We now look at 9 crystals of four elements. Their formation energies, as given below, come from r2SCAN calculations carried out in GPAW. Unlike the other columns, the mean atomic mass needs no calculation of the crystal. The formula fixes it.

\begin{tabular}{lrrr}
\hline
crystal & structure & mean atomic mass (u) & formation energy (eV/atom) \\
\hline
ZrTiVN3 & P-3m1 & 38.7 & -1.6034 \\
CsPbIBr2 & P4/mmm & 125.4 & -1.4997 \\
TaInAg2O5 & P4mm & 65.7 & -1.4734 \\
Li2InSbSe4 & I-4m2 & 70.8 & -0.8205 \\
Cd5Hg3SeS7 & P3m1 & 91.7 & -0.5996 \\
InCu2BS4 & I-4 & 47.6 & -0.5356 \\
Al3CoNiCu & Amm2 & 43.7 & -0.4764 \\
AlIn2AsP2 & P3m1 & 65.6 & -0.4757 \\
InCu3PdBi & P-6m2 & 103.5 & 0.0821 \\
\hline
\end{tabular}

The formation energy ranges from -1.6034 eV/atom for ZrTiVN3 up to 0.0821 eV/atom for InCu3PdBi. If we compare the formation energy with the mean atomic mass, no consistent pattern appears for these crystals. The mean formation energy is -0.3100 eV/atom among the 3 crystals that contain copper and -1.0787 eV/atom among the rest. CsPbIBr2 and TaInAg2O5 have nearly the same formation energy (-1.4997 eV/atom and -1.4734 eV/atom), yet their values of mean atomic mass differ clearly: 125.4 u against 65.7 u.